# Calculated effective electron mass and band gap of crystals that contain nitrogen

In this section we turn to 10 crystals that contain nitrogen, whose effective electron mass and band gap were calculated with PBE+D3 using SIESTA and are set out in the table below. It should be said that the structures were not relaxed in these calculations but had been relaxed beforehand with PBE.

| crystal | structure | electron mass (mₑ) | band gap (eV) |
|---|---|---|---|
| AlGa2In2N5 | C222_1 | 0.110 | 0.8 |
| AlGa2In2N5 | C222 | 0.110 | 0.8 |
| Al3GaIn2N6 | Cm | 0.186 | 1.5 |
| Al2Ga3InN6 | P-4m2 | 0.190 | 1.5 |
| Mg2SiSnN4 | I-4 | 0.247 | 2.1 |
| ZnAl6SiN8 | Pm | 0.292 | 3.5 |
| Si2Ge3SnN8 | Pm | 0.295 | 2.0 |
| AlCuNCl | P3m1 | 0.369 | 2.0 |
| Si3Ge3N8 | Cc | 0.412 | 3.1 |
| Si4GeSnN8 | Pm | 0.466 | 2.8 |

The effective electron mass and the band gap tend to go together: where the effective electron mass is larger, the band gap is mostly larger as well. The tendency does not hold everywhere. Compared with ZnAl6SiN8, AlCuNCl has the larger effective electron mass (0.369 mₑ against 0.292 mₑ) but a band gap that is smaller, 2.0 eV against 3.5 eV. ZnAl6SiN8, with an effective electron mass of 0.292 mₑ, and Si2Ge3SnN8, with 0.295 mₑ, are hardly to be told apart by this measure, but their band gaps, 3.5 eV and 2.0 eV, are clearly different. Grouping the crystals shows a mean effective electron mass of 0.149 mₑ for the 4 that contain indium, set against 0.347 mₑ for all the others. Whether all of these crystals can be made is not something these calculations can tell, and several of them are known only on paper.